**Formation energy, shear modulus and mean nearest-neighbour distance of crystals of space group Cmmm**

This section reports calculated formation energy, shear modulus and mean nearest-neighbour distance for 8 crystals of space group Cmmm. All values come from MACE-MPA-0 calculations carried out in MACE.

```
crystal	formation energy (eV/atom)	shear modulus (GPa)	mean nearest-neighbour distance (Å)
AlGaFe4B4	-0.34	130.11	1.988
MgNb2O6	-2.75	74.78	1.979
FeCo2Ni	0.03	68.15	2.498
PtOsO4	-0.88	52.73	1.980
La2AlGa3Ni2	-0.64	40.77	2.640
CaAl8CdCo2	-0.27	36.38	2.526
In3Ni2Ag	-0.10	36.07	2.686
Zr2InCuAu	-0.37	32.97	2.743
```

Taken as a whole, the table suggests that a lower shear modulus usually accompanies a larger mean nearest-neighbour distance. AlGaFe4B4 and MgNb2O6 illustrate an exception: the mean nearest-neighbour distance of AlGaFe4B4 (1.988 Å) is larger than that of MgNb2O6 (1.979 Å), but the shear modulus of AlGaFe4B4 (130.11 GPa) is higher than that of MgNb2O6 (74.78 GPa). The highest shear modulus in the table belongs to AlGaFe4B4 (130.11 GPa). The lowest shear modulus belongs to Zr2InCuAu (32.97 GPa). A near match in mean nearest-neighbour distance, 1.988 Å for AlGaFe4B4 and 1.979 Å for MgNb2O6, does not carry over to the shear modulus, which is 130.11 GPa and 74.78 GPa respectively.